Table of band gap, transverse speed of sound and Young's modulus for crystals that contain selenium

For 9 crystals that contain selenium, the table gives the band gap, transverse speed of sound and Young's modulus as calculated with PBEsol in the unnamed code. We obtain the mean atomic mass from the formula alone, not from the calculations.

```
crystal,structure,band gap (eV),transverse speed of sound (km/s),Young's modulus (GPa),mean atomic mass (u)
MgZnSe2,R3m,1.58,2.16,52.92,62
LiInSe2,I4_1/amd,0.33,2.31,71.23,70
Zn6Se5S,P31m,1.39,2.36,76.13,68
BaTiSe3,cubic perovskite,0.00,2.27,76.33,84
PbSe,rock salt,0.17,1.90,76.54,143
Ba2ZrTiSe6,Fm-3m,0.00,2.30,77.52,89
LiSbSe2,I4_1/amd,0.00,2.42,77.53,72
Pb2SeS,P4/nmm,0.15,1.97,78.85,131
Lu4SeS3,Pm-3m,0.00,2.15,114.35,109
```

Of all entries, LiSbSe2 shows the highest transverse speed of sound (2.42 km/s), while PbSe shows the lowest transverse speed of sound (1.90 km/s). Where the transverse speed of sound is higher, the mean atomic mass tends to be lower. The tendency fails for LiSbSe2 against MgZnSe2: the transverse speed of sound of LiSbSe2 is higher (2.42 km/s versus 2.16 km/s), and still its mean atomic mass is higher (72 u versus 62 u). MgZnSe2 and Lu4SeS3 have nearly the same transverse speed of sound, 2.16 km/s and 2.15 km/s, yet their mean atomic mass differs clearly: 62 u against 109 u.